**Computed surface energy and mean nearest-neighbour distance for a set of films with (11-20) faces**

For 16 films with (11-20) faces we collect here the surface energy and mean nearest-neighbour distance, obtained from calculations with PET-OMat-S+D3(BJ) in UPET.

```
crystal              crystal structure   film  surface energy (J/m²)  mean nearest-neighbour distance (Å)
Ga3AsP2(11-20)                    P3m1  3.9 Å                   0.77                               2.3334
In4AsP2N(11-20)                    R3m  6.1 Å                   0.72                               2.4048
Gd2O3(11-20)                     P-3m1  3.7 Å                   1.35                               2.1570
CdS(11-20)                    wurtzite  4.2 Å                   0.47                               2.4804
Ga2In3Sb2As3(11-20)                R3m  8.8 Å                   0.58                               2.5938
CdHgS2(11-20)                     P3m1  8.3 Å                   0.41                               2.5037
AlGaO3(11-20)                      R-3  9.9 Å                   1.97                               1.8597
CdSnSbP(11-20)                     R3m  8.7 Å                   0.61                               2.5770
GaAlAs2(11-20)                     R3m  8.0 Å                   0.88                               2.4458
ZnS(11-20)                         R3m  5.7 Å                   0.69                               2.2816
BaSrO2(11-20)                     R-3m  5.7 Å                   1.28                               2.5630
GaInAsP(11-20)                     R3m  4.1 Å                   0.67                               2.4045
RbGdS2(11-20)                     R-3m  8.1 Å                   0.77                               2.8101
GaInN2(11-20)                      R3m  5.1 Å                   1.69                               1.9437
NaCoO2(11-20)                     R-3m  4.3 Å                   1.46                               1.9571
Al5As2P3(11-20)                    R3m  3.9 Å                   0.88                               2.3379
```

Of the crystals in the table, AlGaO3(11-20) has the highest surface energy, at 1.97 J/m², and CdHgS2(11-20) the lowest, at 0.41 J/m². There is a general tendency for the surface energy to be lower where the mean nearest-neighbour distance is larger. A counterexample is provided by BaSrO2(11-20) and ZnS(11-20). With a mean nearest-neighbour distance of 2.5630 Å, BaSrO2(11-20) lies above ZnS(11-20) at 2.2816 Å, but its surface energy, at 1.28 J/m², is higher than the 0.69 J/m² found for ZnS(11-20). For RbGdS2(11-20) and CdS(11-20), the mean nearest-neighbour distance values are 2.8101 Å and 2.4804 Å, respectively, so RbGdS2(11-20) has the larger mean nearest-neighbour distance. Its surface energy of 0.77 J/m² is nevertheless higher than the 0.47 J/m² of CdS(11-20), which again goes against the tendency.